Comparing bulk modulus, transverse speed of sound, shear modulus and formation energy across crystals of three elements

To get a feel for how such data can be read, we start from a table of 9 crystals of three elements. Their bulk modulus, transverse speed of sound, shear modulus and formation energy were calculated with PBEsol in VASP.

<table>
<tr><th>crystal</th><th>structure</th><th>bulk modulus (GPa)</th><th>transverse speed of sound (km/s)</th><th>shear modulus (GPa)</th><th>formation energy (eV/atom)</th></tr>
<tr><td>HfMo2C3</td><td>P-3m1</td><td>323.3</td><td>3.771</td><td>149</td><td>-0.32</td></tr>
<tr><td>TaW2Mo3</td><td>P4/mmm</td><td>285.4</td><td>3.020</td><td>134</td><td>-0.10</td></tr>
<tr><td>YScO3</td><td>P6_3/mmc</td><td>162.9</td><td>4.000</td><td>73</td><td>-3.65</td></tr>
<tr><td>Li2ZnGe</td><td>F-43m</td><td>54.8</td><td>3.128</td><td>44</td><td>-0.34</td></tr>
<tr><td>Sr4TeO3</td><td>Pm-3m</td><td>57.5</td><td>2.876</td><td>39</td><td>-1.97</td></tr>
<tr><td>Mg4Te3S</td><td>Pm-3m</td><td>54.7</td><td>2.839</td><td>36</td><td>-0.90</td></tr>
<tr><td>MgCdO2</td><td>I-42d</td><td>113.2</td><td>2.452</td><td>30</td><td>-1.85</td></tr>
<tr><td>Be3CdTe4</td><td>P-43m</td><td>54.6</td><td>2.281</td><td>28</td><td>-0.30</td></tr>
<tr><td>CsRb3Br4</td><td>Pm-3m</td><td>13.6</td><td>1.369</td><td>7</td><td>-1.86</td></tr>
</table>

As a rule of thumb for this table, a higher transverse speed of sound mostly comes with a higher shear modulus, even if not every pair of crystals follows it. We should not expect the rule to hold for every pair. For YScO3 and HfMo2C3, the transverse speed of sound values are 4.000 km/s and 3.771 km/s, so YScO3 has the higher one, but the shear modulus values are 73 GPa and 149 GPa, and the shear modulus of YScO3 is lower. Reading down the column, we find that the shear modulus is highest for HfMo2C3, at 149 GPa, and lowest for CsRb3Br4, at 7 GPa.